## Films with (0001) faces: surface energy, mean nearest-neighbour distance and work function

This table holds calculated surface energy, mean nearest-neighbour distance and work function for 10 films with (0001) faces. The method is LDA, the program GPAW.

| crystal | crystal structure | film | surface energy (J/m²) | mean nearest-neighbour distance (Å) | work function (eV) |
|---|---|---|---|---|---|
| Cu3Sn(0001) | P6_3/mmc | 6.3 Å | 1.27 | 2.58 | 4.86 |
| KMo3S3(0001) | P6_3/m | 6.6 Å | 1.27 | 2.50 | 4.29 |
| Te(0001) | P3_121 | 4.0 Å | 0.71 | 2.57 | 4.29 |
| BaPb3(0001) | R-3m | 22.6 Å | 0.52 | 3.32 | 3.42 |
| Hf(0001) | P6/mmm | 10.1 Å | 1.95 | 2.82 | 3.47 |
| TaSi2(0001) | P6_222 | 10.9 Å | 2.70 | 2.56 | 4.41 |
| Mn3Ga(0001) | P6_3/mmc | 4.0 Å | 2.06 | 2.33 | 5.16 |
| MoSi2(0001) | P6_222 | 13.1 Å | 2.34 | 2.49 | 4.45 |
| In3Ni2(0001) | P-3m1 | 10.5 Å | 1.33 | 2.58 | 4.38 |
| Tl3Pb(0001) | P6_3/mmc | 5.6 Å | 0.44 | 3.33 | 4.25 |

A larger mean nearest-neighbour distance tends to go with a lower surface energy. Against this tendency, Hf(0001) has a larger mean nearest-neighbour distance than Te(0001) (2.82 Å against 2.57 Å) and yet a higher surface energy (1.95 J/m² against 0.71 J/m²). One more counterexample is given by TaSi2(0001) and Mn3Ga(0001). The mean nearest-neighbour distance of TaSi2(0001), 2.56 Å, is larger than the 2.33 Å of Mn3Ga(0001), yet the surface energy of TaSi2(0001), 2.70 J/m², is higher than the 2.06 J/m² of Mn3Ga(0001).